The table lists the minimum optical phonon frequency and formation energy of 15 crystals of space group I4_1/amd, calculated with PET-OMAD-S in UPET 0.3.1.

```
crystal	min. optical phonon at Γ (cm⁻¹)	formation energy (eV/atom)
HfNbN2	-165.5	-1.567
CaHfN2	-169.5	-1.647
Sb2Se	36.5	-0.074
Ti2N	212.1	-1.478
MoB	152.3	-0.557
P2Se	-39.5	0.145
ZrHfN2	134.5	-1.961
HfZnN2	-95.0	-1.055
Ge2C	112.4	0.550
SiGe2	81.1	0.010
CaSi2	103.8	-0.430
LaSi2	-98.1	-0.625
YScN2	105.6	-1.928
Ge2Sn	51.0	0.044
ScInN2	144.0	-0.913
```

A clear connection between the minimum optical phonon frequency and the formation energy is not apparent in these data. A negative value in the phonon frequency table is to be read as an imaginary frequency. It shows that the structure cannot be regarded as stable in this form.